# Minimum direct gap, ionisation energy and electron affinity of single layers that contain selenium

Listed below are 11 single layers that contain selenium together with their minimum direct gap, ionisation energy and electron affinity. The values come from HSE03 calculations performed in VASP. The geometries were taken from an earlier relaxation performed with PBE.

| crystal | minimum direct gap (eV) | ionisation energy (eV) | electron affinity (eV) |
|---|---|---|---|
| SbAsTe2Se | 1.1 | 5.2 | 4.254 |
| ZrPtSe4 | 1.1 | 5.5 | 4.872 |
| Sb2Se3 | 1.2 | 5.5 | 4.406 |
| ZrSn3SeS7 | 1.2 | 7.0 | 5.816 |
| HfSn3SeS7 | 1.3 | 7.1 | 5.772 |
| HfPtSe4 | 1.4 | 5.6 | 4.864 |
| SnSe2 | 1.6 | 6.5 | 5.223 |
| PtSnSe4 | 1.8 | 6.0 | 4.590 |
| Zr3Se5S | 1.8 | 6.1 | 4.989 |
| Ge2SeS | 1.9 | 4.9 | 3.205 |
| GaSe | 2.6 | 6.2 | 3.724 |

The largest electron affinity in the table belongs to ZrSn3SeS7 (5.816 eV), and the smallest to Ge2SeS (3.205 eV). Crystals with a larger electron affinity tend to have a higher ionisation energy as well, although the trend is not without exceptions. ZrPtSe4 and GaSe run counter to this tendency. ZrPtSe4 has the larger electron affinity of the two, 4.872 eV against 3.724 eV, but a lower ionisation energy, 5.5 eV against 6.2 eV.